Using the unnamed code with r2SCAN, I obtained the formation energy and mean nearest-neighbour distance of 18 crystals that contain oxygen, listed in the table below.

```
crystal            formation energy (eV/atom)  mean nearest-neighbour distance (Å)
K3NbO8 (I-42m)                         −1.537                                1.831
ZrGe2SnO6 (Fm-3m)                      −1.629                                2.185
AlGaAu2O4 (R-3m)                       −1.701                                1.995
MoO3 (ReO3 type)                       −1.954                                1.895
LiNb2HO6 (R3)                          −2.365                                1.739
ZrSiO4 (P4/mmm)                        −2.472                                2.063
Ba4MgO5 (I4/m)                         −2.607                                2.418
BaCaWPbO6 (I-4)                        −2.612                                2.115
Li2VO2F (C2/m)                         −2.667                                1.984
Al4SnPbO8 (Pm)                         −2.703                                1.820
NaTa2O5 (Cmmm)                         −2.823                                2.075
Sr4TaRhO8 (C2/m)                       −2.827                                2.124
Ba2YSbO6 (Fm-3m)                       −2.957                                2.213
Sr2ZrSnO6 (I4/m)                       −3.049                                2.170
Sr6ZrO8 (Fm-3m)                        −3.167                                2.352
YSc2AlSi4O14 (C2)                      −3.347                                1.703
LaScAl2O6 (R32)                        −3.491                                1.962
Ce3HfO8 (P4/mmm)                       −3.675                                2.299
```

Of the crystals in the table, Ba4MgO5 has the largest mean nearest-neighbour distance (2.418 Å) and YSc2AlSi4O14 the smallest (1.703 Å). The mean nearest-neighbour distances show no clear dependence on the formation energies in this table.